Below are the band gap and volume per atom of 12 crystals that contain sulfur. All values were calculated with r2SCAN+D3(BJ)-ATM using the unnamed code. Some of these crystals exist only on paper, and calculations like these cannot show whether all of them can be made.

| crystal | structure | band gap (eV) | volume per atom (Å³) |
|---|---|---|---|
| Mg3Zn2CdSe3S3 | P31m | 2.422 | 23.407 |
| NaMoSO | R3m | 0.000 | 13.461 |
| ReMo3Se3S5 | P3m1 | 0.000 | 19.139 |
| Nb2SeS | P-6m2 | 0.000 | 16.536 |
| ZrPtS4 | P2/m | 0.936 | 20.895 |
| InS | Pnnm | 1.601 | 24.023 |
| VWS4 | C2/m | 0.000 | 17.717 |
| CaBiS2F | P4/nmm | 0.999 | 21.265 |
| Ti3ReSe3S5 | P3m1 | 0.000 | 20.114 |
| Cd4SeS3 | P3m1 | 1.248 | 25.915 |
| MoSeS | P6_3mc | 0.970 | 19.361 |
| Ge2SnSe3S3 | P31m | 0.639 | 22.734 |

In most cases, the crystals whose band gap is larger also have a larger volume per atom. Not every pair follows this. For Mg3Zn2CdSe3S3, the band gap is larger than for Cd4SeS3 (2.422 eV against 1.248 eV), but the volume per atom is smaller (23.407 Å³ against 25.915 Å³).